### Formation energy, mean nearest-neighbour distance and density of crystals that contain tungsten

Table entries give the formation energy, mean nearest-neighbour distance and density for 10 crystals that contain tungsten. These values come from PBEsol calculations carried out in VASP. Mean atomic masses are taken from the formula of each crystal.

| crystal | formation energy (eV/atom) | mean atomic mass (u) | mean nearest-neighbour distance (Å) | density (g/cm³) |
|---|---|---|---|---|
| NiW3 (Fm-3m) | 0.263 | 152.55 | 2.66 | 17.39 |
| Nb2VW3 (Cmmm) | −0.057 | 131.38 | 2.67 | 13.86 |
| HfTaWN3 (P3m1) | −1.013 | 97.55 | 2.18 | 15.33 |
| WSiGe (I4mm) | −0.211 | 94.85 | 2.63 | 11.14 |
| W2MoN3 (R32) | −0.390 | 84.28 | 2.17 | 13.94 |
| WMoSi3Ge (Pm) | −0.416 | 72.78 | 2.59 | 8.81 |
| CoWMoB2 (Cmmm) | −0.453 | 72.07 | 2.10 | 11.80 |
| HfWO5 (I4mm) | −2.635 | 63.19 | 1.87 | 5.47 |
| CrW3O12 (P4) | −2.003 | 49.72 | 1.78 | 6.29 |
| WSeO6 (P4cc) | −1.180 | 44.85 | 1.73 | 5.95 |

A larger mean nearest-neighbour distance usually goes together with a higher mean atomic mass in this table. The tendency does not hold for Nb2VW3 and NiW3: Nb2VW3 has the larger mean nearest-neighbour distance, 2.67 Å against 2.66 Å, but a lower mean atomic mass, 131.38 u against 152.55 u. NiW3 and WSiGe have nearly the same mean nearest-neighbour distance, at 2.66 Å and 2.63 Å. Their mean atomic masses, however, differ clearly: 152.55 u and 94.85 u.